Crystals of space group Pmm2, calculated product of resistivity and mean free path and mean nearest-neighbour distance

The table lists the product of resistivity and mean free path and mean nearest-neighbour distance of 8 crystals of space group Pmm2, calculated with r2SCAN in the unnamed code.

| crystal | resistivity × mean free path (×10⁻¹⁶ Ω m²) | mean nearest-neighbour distance (Å) |
|---|---|---|
| TiTaCN | 11.431 | 2.197 |
| CuIrW2 | 9.856 | 2.692 |
| TiNbCN | 11.477 | 2.205 |
| Nb2CuIr | 10.132 | 2.733 |
| Au3Pd | 10.484 | 2.830 |
| AlCuRu2 | 8.475 | 2.592 |
| TiWC2 | 9.737 | 2.173 |
| W2SiC | 14.856 | 2.282 |

Sorting by mean nearest-neighbour distance gives no recognisable order in product of resistivity and mean free path. Of all entries, Au3Pd has the largest mean nearest-neighbour distance, at 2.830 Å, and TiWC2 the smallest, at 2.173 Å.